Calculations with PBEsol in the unnamed plane-wave code gave the band gap, ionisation energy and mean nearest-neighbour distance of 15 films with (001) faces shown in the table.

```
crystal         crystal structure    film  band gap (eV)  ionisation energy (eV)  mean nearest-neighbour distance (Å)
LiAgF4(001)                P2_1/c  12.1 Å          0.614                     8.4                               1.8902
ScVO4(001)                 I4_1/a   5.3 Å          2.962                     7.8                               1.7710
ZnSnO3(001)                  C2/m  11.8 Å          1.639                     7.8                               1.9450
ZrSiO4(001)                I4_1/a  13.1 Å          4.130                     7.4                               1.7347
Ge2SnO6(001)                 C2/c   7.9 Å          1.037                     7.2                               1.8128
ZnGeO3(001)                  Pnma   7.5 Å          1.412                     7.1                               1.9007
NbGaO4(001)                  P2/c  12.4 Å          2.646                     6.9                               1.8961
TiO2(001)                    Pnma  13.5 Å          2.663                     6.6                               1.8311
ZrHfO4(001)               P-42_1m   6.4 Å          4.025                     6.4                               1.9492
Ag2SeO4(001)                 Fddd  12.5 Å          0.540                     6.3                               1.8493
ZrO2(001)                    Pnma  19.4 Å          3.779                     6.2                               1.9907
HfTiO4(001)                  P2/c   5.1 Å          2.929                     6.1                               1.9137
Na3SbSe4(001)               I-43m   7.4 Å          1.593                     5.9                               2.6776
SrCoGe2O6(001)               C2/c   5.3 Å          0.280                     4.8                               1.8279
Ca2VN3(001)                  C2/c  11.5 Å          1.589                     4.5                               1.9647
```

In this table, ionisation energy does not follow band gap in any clear way. Of all entries, ZrSiO4(001) has the largest band gap, at 4.130 eV, and SrCoGe2O6(001) the smallest, at 0.280 eV.

Crystals that contain zirconium (3 entries) have a mean band gap of 3.978 eV, the others one of 1.659 eV. Band gap is almost equal for ScVO4(001) (2.962 eV) and HfTiO4(001) (2.929 eV), whereas ionisation energy is 7.8 eV and 6.1 eV respectively.